**Calculated Young's modulus and volume per atom for crystals with the spinel structure**

Using UPET with PET-OMat-S, we computed the Young's modulus and volume per atom of 11 crystals with the spinel structure. The table gives the values.

```
crystal   Young's modulus (GPa)  volume per atom (Å³)
In2CdSe4                   39.1                 27.74
Ni2AgTe4                   52.2                 24.63
ZnCo2Te4                   72.7                 23.67
ZnIn2S4                    77.2                 22.12
In2NiS4                    50.7                 20.93
Cr2NiSe4                   50.0                 19.49
SiSn2O4                    69.6                 14.26
ZrFe2O4                   100.8                 12.55
Ga2FeO4                   170.6                 11.08
Mn2SiO4                   196.7                 10.86
Mg2TiO4                   185.3                 10.85
```

The volume per atom and the Young's modulus mostly moved in opposite directions: where the volume per atom was larger, the Young's modulus was usually lower. Comparing ZnCo2Te4 with Cr2NiSe4 gave an exception. ZnCo2Te4 had a larger volume per atom, 23.67 Å³ against 19.49 Å³, and still a Young's modulus that was higher, 72.7 GPa against 50.0 GPa. Averaged over the 5 crystals that contain oxygen, the volume per atom was 11.92 Å³. For the remaining crystals the mean was 23.10 Å³. At the top of the range for volume per atom was In2CdSe4 with 27.74 Å³. At the bottom was Mg2TiO4 with 10.85 Å³.